### Density and volume per atom across crystals with the zinc-blende structure

Calculations with revPBE+D3(BJ) in VASP supplied the density and volume per atom shown for the 18 crystals with the zinc-blende structure in this table. Mean atomic masses are listed for reference. They follow from the formulas rather than from the calculations.

```
crystal  density (g/cm³)  volume per atom (Å³)  mean atomic mass (u)
CdTe                 5.8                 34.21                   120
GaSb                 5.6                 28.41                    96
InAs                 5.6                 28.25                    95
CuI                  6.0                 26.18                    95
InP                  4.8                 25.28                    73
CdS                  4.8                 24.96                    72
GaF                  3.0                 24.58                    44
AuW                 13.3                 23.70                   190
GaAs                 5.3                 22.55                    72
AlAs                 3.8                 22.40                    51
ZnSe                 5.4                 22.37                    72
GaP                  4.2                 19.86                    50
ZnS                  4.2                 19.19                    49
MnS                  5.0                 14.59                    43
BeS                  2.5                 13.66                    21
BP                   3.1                 11.24                    21
AlN                  3.3                 10.33                    20
RhH                 10.2                  8.46                    52
```

On the whole, the volume per atom follows the mean atomic mass. Where the mean atomic mass is higher, the volume per atom is usually larger too. Among the crystals that break the pattern are ZnSe and GaF, where a higher mean atomic mass for ZnSe (72 u against 44 u) goes with a smaller volume per atom (22.37 Å³ against 24.58 Å³).

No crystal here exceeds CdTe in volume per atom, and none falls below RhH, whose value of 8.46 Å³ compares with 34.21 Å³ for CdTe. Although AlAs and RhH are almost equal in mean atomic mass (51 u and 52 u), they differ markedly in volume per atom (22.40 Å³ and 8.46 Å³).